## Formation energy and Young's modulus for crystals of space group I4/mmm that contain oxygen

The table below lists the formation energy and Young's modulus of 9 crystals of space group I4/mmm that contain oxygen, calculated with MACE-MPA-0 in MACE.

```
crystal,formation energy (eV/atom),Young's modulus (GPa)
Ba4ZrHfTi2O12,-3.32,240
Ba2Ti2S5O,-1.89,109
Rb2Li2Br2O,-1.57,23
K5NaAu2O2,-0.82,30
Sr4TaNbAl2O12,-3.11,246
Hf3Nb2O10,-3.17,259
Y2AgO4,-2.59,117
Ba4ZrHfPb2O12,-2.64,172
Sr4Sb2O,-1.62,66
```

For formation energy, the extremes are K5NaAu2O2 with -0.82 eV/atom and Ba4ZrHfTi2O12 with -3.32 eV/atom. In general, a higher Young's modulus goes with a lower formation energy in this table, though not in every case. For K5NaAu2O2 and Rb2Li2Br2O, the tendency is reversed. Although K5NaAu2O2 has the higher Young's modulus (30 GPa against 23 GPa), its formation energy of -0.82 eV/atom is higher than that of Rb2Li2Br2O, -1.57 eV/atom. The 3 crystals that contain hafnium have a mean formation energy of -3.04 eV/atom, while the others average -1.93 eV/atom.